# The minimum optical phonon frequency, bulk modulus, longitudinal speed of sound and Poisson's ratio of crystals of three elements

Here we compare 10 crystals of three elements. For each, the table gives the minimum optical phonon frequency, bulk modulus, longitudinal speed of sound and Poisson's ratio. These were calculated with rigid-ion Morse, using LAMMPS 22 Jul 2025.

```
crystal	structure	min. optical phonon at Γ (cm⁻¹)	bulk modulus (GPa)	longitudinal speed of sound (km/s)	Poisson's ratio
SnSiO4	F-43m	77	97.48	7.048	0.39
Mg3Co5O8	P3m1	47	117.44	6.117	0.37
SrCaO2	Pnma	36	81.35	5.479	0.32
Sc2Ti2O7	Fd-3m	-120	183.93	8.460	0.31
ZrGeO4	Pmn2_1	95	269.71	8.700	0.31
Sc2ZnO4	spinel	178	167.56	7.821	0.30
Li4GeO4	P-1	88	69.33	6.196	0.29
Si3GeO8	Cmmm	192	295.53	10.398	0.28
SiGeO4	Cmmm	189	294.71	9.816	0.28
MgNi2O3	P-3m1	149	184.52	7.669	0.25
```

SnSiO4 has the highest Poisson's ratio here, 0.39. MgNi2O3 has the lowest, 0.25. The Poisson's ratio and the minimum optical phonon frequency tend to move in opposite directions. A higher Poisson's ratio mostly comes with a lower minimum optical phonon frequency. Compare SnSiO4 with Sc2Ti2O7. The Poisson's ratio of SnSiO4 is higher, 0.39 against 0.31. But the minimum optical phonon frequency of SnSiO4 is higher, 77 cm⁻¹ against −120 cm⁻¹.

The table lists negative phonon frequencies. By convention, a negative value here marks an imaginary frequency. The structure in this form is therefore not stable.